For 8 crystals of space group P4/mmm that contain fluorine, the lattice parameter a, density and band gap were calculated with PBE+D3(BJ) using Quantum ESPRESSO 7.5. The results are collected in the following table. The mean atomic mass requires no calculation of the crystal, as it is fixed by the chemical formula. Band gaps calculated with PBE+D3(BJ) are usually smaller than measured ones.

| crystal | mean atomic mass (u) | a (Å) | density (g/cm³) | band gap (eV) |
|---|---|---|---|---|
| SrLi4Se2F2 | 34.59 | 4.0706 | 2.8 | 1.61 |
| K4SrSe2F2 | 48.88 | 4.6951 | 2.3 | 1.22 |
| Rb4SrSe2F2 | 69.49 | 4.8788 | 2.8 | 1.13 |
| Na4SrTe2F2 | 52.53 | 4.5601 | 2.9 | 0.68 |
| HgSiF6 | 42.83 | 4.0843 | 3.8 | 0.00 |
| HgGeF6 | 48.40 | 4.1322 | 4.2 | 0.00 |
| HgPbF6 | 65.22 | 4.3499 | 5.1 | 0.00 |
| HgSnF6 | 54.16 | 4.2536 | 4.3 | 0.00 |

As a rule, the crystals whose band gap is larger are those whose density is lower. The tendency is not without exceptions. Not every pair follows the trend, however. SrLi4Se2F2 has a larger band gap than K4SrSe2F2, with 1.61 eV compared with 1.22 eV, but its density of 2.8 g/cm³ is higher than the 2.3 g/cm³ of K4SrSe2F2. The mean band gap is 1.32 eV for the 3 crystals that contain selenium and 0.14 eV for all other crystals in the table.